For 10 crystals of three elements, the effective hole mass and minimum direct gap listed here were calculated with PBEsol, using VASP.

| crystal | hole mass (mₑ) | minimum direct gap (eV) |
|---|---|---|
| B4AsN3 (P-43m) | 0.378 | 0.406 |
| Tl3AsS3 (R3m) | 0.367 | 0.717 |
| K2Sn2O3 (I2_13) | 0.199 | 1.115 |
| ScInN2 (Pm) | 0.569 | 1.543 |
| HfSnN2 (Ima2) | 0.686 | 1.595 |
| Sn2OF2 (P4_2/nmc) | 1.311 | 2.182 |
| Li8SO3 (P-42m) | 1.570 | 2.636 |
| Zr3SnO8 (Amm2) | 1.570 | 3.103 |
| NbInO4 (C2/m) | 2.699 | 3.798 |
| AlTlF4 (I4/mcm) | 1.293 | 4.117 |

Broadly, the minimum direct gap and the effective hole mass move in the same direction: the larger the one, the larger the other, with some exceptions. For AlTlF4, the minimum direct gap of 4.117 eV exceeds the 2.636 eV of Li8SO3, yet its effective hole mass is smaller, 1.293 mₑ against 1.570 mₑ, contrary to the trend. Across the table, the effective hole mass is largest for NbInO4 (2.699 mₑ) and smallest for K2Sn2O3 (0.199 mₑ).